We list below the minimum direct gap, electron affinity and ionisation energy of 11 films with (110) faces. None of these numbers is measured: all come from LDA calculations run in GPAW. Before these calculations, the structures were relaxed with a different method, PBEsol.

| crystal | crystal structure | film | minimum direct gap (eV) | electron affinity (eV) | ionisation energy (eV) |
|---|---|---|---|---|---|
| Pb2SeS(110) | P4mm | 18.4 Å | 0.78 | 3.8 | 4.545 |
| SiGe(110) | zinc blende | 7.9 Å, H-capped | 1.25 | 3.3 | 4.589 |
| MgWO4(110) | I4_1/amd | 4.8 Å | 3.41 | 4.3 | 7.670 |
| Si(110) | Ia-3 | 9.3 Å, H-capped | 0.40 | 4.2 | 4.612 |
| InP(110) | zinc blende | 8.3 Å | 1.28 | 4.1 | 5.353 |
| SnS(110) | Pnma | 7.5 Å | 1.05 | 4.4 | 5.370 |
| CdSe(110) | zinc blende | 10.8 Å | 1.08 | 4.8 | 5.850 |
| InAs(110) | zinc blende | 6.4 Å | 0.87 | 4.7 | 5.028 |
| Mg2Sn(110) | antifluorite | 9.5 Å | 0.30 | 3.6 | 3.921 |
| HgS(110) | – | 10 Å, S at the surface | 0.46 | 5.3 | 5.722 |
| SiO2(110) | C222_1 | 8.7 Å | 5.73 | 2.7 | 8.354 |

In most of the table, the ionisation energy grows with the minimum direct gap, so that a larger minimum direct gap tends to come with a higher ionisation energy. SiGe(110) and HgS(110) go against the tendency. Although the minimum direct gap of SiGe(110) is larger (1.25 eV versus 0.46 eV), its ionisation energy is lower than that of HgS(110) (4.589 eV versus 5.722 eV). The minimum direct gap ranges from 0.30 eV for Mg2Sn(110) up to 5.73 eV for SiO2(110).